The table lists the shear modulus and elastic constant C13 of 8 crystals of space group I4/mmm. All values were calculated with MACE-MPA-0 in MACE.

<table>
<tr><th>crystal</th><th>shear modulus (GPa)</th><th>C13 (GPa)</th></tr>
<tr><td>BaMg4</td><td>6.85</td><td>20</td></tr>
<tr><td>BaRu2Bi2</td><td>30.53</td><td>44</td></tr>
<tr><td>Y4Sb2O</td><td>31.08</td><td>49</td></tr>
<tr><td>TiTaGe</td><td>43.18</td><td>104</td></tr>
<tr><td>Sr2Mg3As2O2</td><td>47.90</td><td>32</td></tr>
<tr><td>Co2NiCu</td><td>93.61</td><td>145</td></tr>
<tr><td>Co4Ir</td><td>118.06</td><td>179</td></tr>
<tr><td>Y2Sc3N5</td><td>142.37</td><td>93</td></tr>
</table>

A higher shear modulus usually means a higher elastic constant C13 in this table. The link is a tendency, not an exact one. Sr2Mg3As2O2 and Y4Sb2O do not fit the tendency. Sr2Mg3As2O2 has a higher shear modulus (47.90 GPa, against 31.08 GPa for Y4Sb2O). Its elastic constant C13 is lower all the same (32 GPa, against 49 GPa). The highest elastic constant C13 in the table is that of Co4Ir. The lowest is that of BaMg4.